This table holds calculated mean nearest-neighbour distance, longitudinal speed of sound, Poisson's ratio and transverse speed of sound for 12 crystals that contain zinc. I ran the calculations in the unnamed plane-wave code at the r2SCAN level.

```json
[
  {"crystal": "ZnGaAu", "structure": "half-Heusler", "mean nearest-neighbour distance (Å)": 2.6166, "longitudinal speed of sound (km/s)": 3.330, "Poisson's ratio": 0.4465, "transverse speed of sound (km/s)": 1.04},
  {"crystal": "MgZnCdO3", "structure": "P3m1", "mean nearest-neighbour distance (Å)": 1.9926, "longitudinal speed of sound (km/s)": 5.513, "Poisson's ratio": 0.3939, "transverse speed of sound (km/s)": 2.31},
  {"crystal": "Mg3ZnIn2", "structure": "P-62m", "mean nearest-neighbour distance (Å)": 2.9825, "longitudinal speed of sound (km/s)": 3.697, "Poisson's ratio": 0.3722, "transverse speed of sound (km/s)": 1.67},
  {"crystal": "ZnO", "structure": "wurtzite", "mean nearest-neighbour distance (Å)": 1.9703, "longitudinal speed of sound (km/s)": 6.001, "Poisson's ratio": 0.3722, "transverse speed of sound (km/s)": 2.71},
  {"crystal": "La2MnZnO6", "structure": "R-3", "mean nearest-neighbour distance (Å)": 2.0182, "longitudinal speed of sound (km/s)": 6.159, "Poisson's ratio": 0.3321, "transverse speed of sound (km/s)": 3.09},
  {"crystal": "ZnCdHgTe3", "structure": "P3m1", "mean nearest-neighbour distance (Å)": 2.7426, "longitudinal speed of sound (km/s)": 3.175, "Poisson's ratio": 0.3309, "transverse speed of sound (km/s)": 1.60},
  {"crystal": "ZnGaCuS3", "structure": "Cm", "mean nearest-neighbour distance (Å)": 2.2809, "longitudinal speed of sound (km/s)": 5.521, "Poisson's ratio": 0.3034, "transverse speed of sound (km/s)": 2.93},
  {"crystal": "ZnAlSbSe", "structure": "R3m", "mean nearest-neighbour distance (Å)": 2.5139, "longitudinal speed of sound (km/s)": 4.563, "Poisson's ratio": 0.2714, "transverse speed of sound (km/s)": 2.56},
  {"crystal": "Sc2Zn4FeGe2", "structure": "I4/mmm", "mean nearest-neighbour distance (Å)": 2.5990, "longitudinal speed of sound (km/s)": 5.164, "Poisson's ratio": 0.2658, "transverse speed of sound (km/s)": 2.92},
  {"crystal": "Zn2Ge2Sb3P", "structure": "C2", "mean nearest-neighbour distance (Å)": 2.4676, "longitudinal speed of sound (km/s)": 4.467, "Poisson's ratio": 0.2455, "transverse speed of sound (km/s)": 2.59},
  {"crystal": "ZnGeP2", "structure": "I-42d", "mean nearest-neighbour distance (Å)": 2.3404, "longitudinal speed of sound (km/s)": 6.158, "Poisson's ratio": 0.2309, "transverse speed of sound (km/s)": 3.64},
  {"crystal": "Mg3ZnO4", "structure": "Pm-3m", "mean nearest-neighbour distance (Å)": 2.1114, "longitudinal speed of sound (km/s)": 8.614, "Poisson's ratio": 0.2211, "transverse speed of sound (km/s)": 5.15}
]
```

In most pairs of crystals, the one with the larger mean nearest-neighbour distance has the lower longitudinal speed of sound. One deviation concerns ZnGeP2 and MgZnCdO3: with 2.3404 Å against 1.9926 Å, ZnGeP2 has the larger mean nearest-neighbour distance, yet its longitudinal speed of sound, 6.158 km/s, is higher than the 5.513 km/s of MgZnCdO3.

The same break occurs between Mg3ZnO4 and ZnO, too. In my data Mg3ZnO4 has a mean nearest-neighbour distance of 2.1114 Å and ZnO one of 1.9703 Å, so the mean nearest-neighbour distance of Mg3ZnO4 is larger. Even so, the longitudinal speed of sound of Mg3ZnO4 comes out at 8.614 km/s, which is higher than the 6.001 km/s of ZnO. The mean nearest-neighbour distance of Mg3ZnIn2, 2.9825 Å, is the largest in the table, and that of ZnO, 1.9703 Å, is the smallest.